**Computed density of states near the Fermi level and change in volume per atom across point defects in crystals that contain titanium**

Each row below is one of 17 point defects in crystals that contain titanium, with its density of states near the Fermi level and change in volume per atom as calculated by the unnamed code using HSE06.

| crystal | crystal structure | defect | DOS within 0.4 eV of the Fermi level (states/eV per atom) | change in volume (%) |
|---|---|---|---|---|
| Ti2O3 | R-3c | Cd-doped, cell of 40 atoms | 0.02 | 1.564 |
| TiC | rock salt | Mg-doped, cell of 54 atoms | 0.14 | 0.566 |
| Ti2AlC | P6_3/mmc | 5.56% Sn | 0.27 | 0.337 |
| TiN | rock salt | Cr-doped, cell of 32 atoms | 0.28 | -0.188 |
| Ti2AlN | P6_3/mmc | Pb-doped, cell of 32 atoms | 0.32 | 3.622 |
| TiAlCu2 | Heusler | Si-doped, cell of 32 atoms | 0.34 | -0.632 |
| Ti7TaC4 | R3m | Nb-doped, cell of 48 atoms | 0.36 | 0.069 |
| TiS | NiAs type | Zr-doped, cell of 36 atoms | 0.37 | 1.318 |
| Ti5Ge3O | P6_3/mcm | Mn-doped, cell of 36 atoms | 0.40 | -1.299 |
| Ti5Si3 | P6_3/mcm | Al-doped, cell of 48 atoms | 0.42 | 0.544 |
| TiSe | NiAs type | I-doped, cell of 36 atoms | 0.45 | 2.112 |
| Ti2In5 | P4/mbm | Hf-doped, cell of 28 atoms | 0.49 | 1.190 |
| Ti5Sn3 | P6_3/mcm | Hf-doped, cell of 32 atoms | 0.51 | 0.739 |
| Ti2Sn | P6_3/mmc | Nb-doped, cell of 36 atoms | 0.51 | 0.288 |
| TiAl | P4/mmm | Pb-doped, cell of 32 atoms | 0.55 | 1.442 |
| Ti3In | P6_3/mmc | Zr-doped, cell of 24 atoms | 0.67 | 1.542 |
| TiCo2 | cubic Laves | Nb-doped, cell of 24 atoms | 0.91 | 0.613 |

The highest density of states near the Fermi level in this set belongs to Nb-doped TiCo2 (0.91 states/eV per atom). The lowest belongs to Cd-doped Ti2O3 (0.02 states/eV per atom). We see no clear connection between density of states near the Fermi level and change in volume per atom across these crystals. The 3 crystals that contain carbon have a mean density of states near the Fermi level of 0.26 states/eV per atom. The others average 0.45 states/eV per atom.